The table below lists the mean nearest-neighbour distance and minimum direct gap of 15 crystals that contain aluminium, as I calculated them with RPBE in Quantum ESPRESSO. No calculation was needed for the mean atomic mass, since the formula fixes it.

```
crystal,structure,mean nearest-neighbour distance (Å),minimum direct gap (eV),mean atomic mass (u)
AlBN2,P-4m2,1.7057,3.150,16.45
Al2InBN4,P-42m,1.7921,1.888,29.45
AlN,wurtzite,1.9106,4.005,20.49
NbAlO4,P-4m2,1.9110,2.184,30.65
GaAlN2,P-4m2,1.9297,2.652,31.18
ScAlN2,P3m1,1.9620,3.242,24.99
Al2GaInN4,P-42m,1.9698,1.748,36.82
InAlN2,P3m1,1.9762,0.904,42.45
ScAlN2,P-4m2,1.9877,3.015,24.99
CdAl2O4,spinel,1.9996,2.692,32.91
YAlN2,P3m1,2.0019,2.330,35.98
YAl2InN4,P-42m,2.0242,1.778,39.21
ScAlN2,R-3m,2.1387,2.644,24.99
InAlN2,R-3m,2.1675,2.051,42.45
YAlN2,R-3m,2.2324,2.240,35.98
```

Of the crystals listed, AlN has the largest minimum direct gap (4.005 eV) and InAlN2 (P3m1) the smallest minimum direct gap (0.904 eV). The minimum direct gap and the mean atomic mass tend to move in opposite directions, with some exceptions. I note YAlN2 (P3m1) and Al2InBN4 as one departure from the rule. The minimum direct gap of YAlN2 (P3m1) (2.330 eV) is larger than that of Al2InBN4 (1.888 eV), and still its mean atomic mass, 35.98 u, is higher than 29.45 u. A mean minimum direct gap of 1.674 eV is found for the 5 crystals that contain indium, against 2.815 eV for the remaining ones.